Point defects in crystals that contain copper and their change in volume per atom, substitution energy, density of states near the Fermi level and distance to the site's neighbours

We calculated the change in volume per atom, substitution energy, density of states near the Fermi level and distance to the site's neighbours of 16 point defects in crystals that contain copper with PBEsol, using the unnamed plane-wave code, and collected the results in the table.

```
crystal        crystal structure                      defect  change in volume (%)  substitution energy (eV)  DOS within 0.4 eV of the Fermi level (states/eV per atom)  mean distance to neighbours (Å)
CuPt7                      Fm-3m  Au-doped, cell of 32 atoms                  0.44                      0.55                                                        1.1                           2.7654
MgCu3Se2S2                  P3m1  Ag-doped, cell of 32 atoms                 -0.25                      2.95                                                        0.6                           2.4448
FeNiCu                      P3m1  Pt-doped, cell of 27 atoms                  1.82                     -0.49                                                        0.9                           2.5472
AlCuPt2                   P4/mmm  Zn-doped, cell of 32 atoms                 -0.02                      1.18                                                        0.2                           2.6957
Ti2Al2NiCu2Ir              P-4m2  Zn-doped, cell of 32 atoms                  0.48                      0.13                                                        0.5                           2.5896
Al3Cu                     P4/mmm  Cd-doped, cell of 32 atoms                  1.32                      0.64                                                        0.4                           2.9075
Al3NiCuPt                    R3m  Ge-doped, cell of 24 atoms                  1.20                     -0.85                                                        0.4                           2.7408
Al6CoNiCu2                  P3m1  Au-doped, cell of 30 atoms                  1.57                     -0.24                                                        0.2                           2.6549
Al4CuRu                     I422  Zn-doped, cell of 24 atoms                  0.36                      0.42                                                        0.5                           2.6010
Cu2GeS3                     Imm2   N-doped, cell of 30 atoms                 -3.15                      1.73                                                        0.2                           1.9000
Ti2Al2Cu2PtIr              P-4m2  Pb-doped, cell of 32 atoms                  2.13                      2.14                                                        0.5                           2.7865
CoCuSn4                   P4/mmm  Mn-doped, cell of 24 atoms                 -0.37                      0.34                                                        0.5                           2.7066
CoCuSi2                   Pmc2_1  Al-doped, cell of 32 atoms                  2.54                      2.53                                                        0.4                           2.5012
Al5NiCu                      R3m  In-doped, cell of 28 atoms                  2.19                      0.84                                                        0.4                           2.8737
Al3Cu2                     P-3m1  Si-doped, cell of 30 atoms                 -0.12                      0.77                                                        0.3                           2.4550
AlCu                        C2/m  Ag-doped, cell of 30 atoms                  1.73                      0.60                                                        0.2                           2.6475
```

Sorting by distance to the site's neighbours does not sort the crystals by substitution energy in any clear way, so the two seem unrelated in this table. A similar distance to the site's neighbours does not mean a similar substitution energy. Ag-doped MgCu3Se2S2 and Si-doped Al3Cu2 have a distance to the site's neighbours of 2.4448 Å and 2.4550 Å, but a substitution energy of 2.95 eV and 0.77 eV. Each defect is neutral, and any atom added or removed comes from or goes to the pure element.